For 13 point defects in crystals that contain aluminium, the maximum shift of a host atom and outward shift of the neighbours were calculated with GFN1-xTB in tblite. The results are listed in the table below.

\begin{tabular}{lrrrr}
\hline
crystal & crystal structure & defect & max. shift of a host atom (Å) & mean outward shift of neighbours (Å) \\
\hline
Al3In2P5 & R3m & Al-on-In antisite (site 1 of 2), cell of 30 atoms & 0.234 & -0.211 \\
Al5GaP6 & C222 & P vacancy (next to 3 Al and 1 Ga), cell of 23 atoms & 0.601 & -0.102 \\
Al3Ga2As2P3 & R3m & Al-on-Ga antisite (next to 3 As and 1 P), cell of 30 atoms & 0.065 & -0.063 \\
AlGa5As6 & Cm & Al-on-Ga antisite (site 3 of 5), cell of 24 atoms & 0.065 & -0.061 \\
Al2AsP & R3m & P-on-As antisite, +4.5\% biaxial strain in the (0001) plane, cell of 28 atoms & 0.062 & -0.057 \\
Al4AsP3 & Amm2 & P-on-As antisite, −1.2\% biaxial strain in the (001) plane, cell of 32 atoms & 0.054 & -0.052 \\
Al5As4P & R3m & P-on-As antisite (site 3 of 4), cell of 40 atoms & 0.056 & -0.052 \\
Al2GaAsP2 & P3m1 & P-on-As antisite, cell of 24 atoms & 0.052 & -0.045 \\
AlGa3O6 & R3 & Al-on-Ga antisite (site 1 of 3), cell of 40 atoms & 0.058 & -0.036 \\
Al6AsP5 & P-4m2 & As-on-P antisite (site 3 of 3), cell of 48 atoms & 0.052 & 0.052 \\
AlGaInP3 & P3m1 & Ga-on-Al antisite, cell of 24 atoms & 0.073 & 0.054 \\
AlGa2AsP2 & P3m1 & As-on-Ga antisite (next to 3 As and 1 P), cell of 24 atoms & 0.328 & 0.149 \\
Al2In5P5N2 & Imm2 & P-on-N antisite (next to 2 Al and 2 In), cell of 28 atoms & 0.355 & 0.272 \\
\hline
\end{tabular}

Sorted by outward shift of the neighbours, the crystals show no systematic order in maximum shift of a host atom. The P-on-N antisite in Al2In5P5N2 has the largest outward shift of the neighbours in the table (0.272 Å). The smallest outward shift of the neighbours is found for the Al-on-In antisite in Al3In2P5 (−0.211 Å).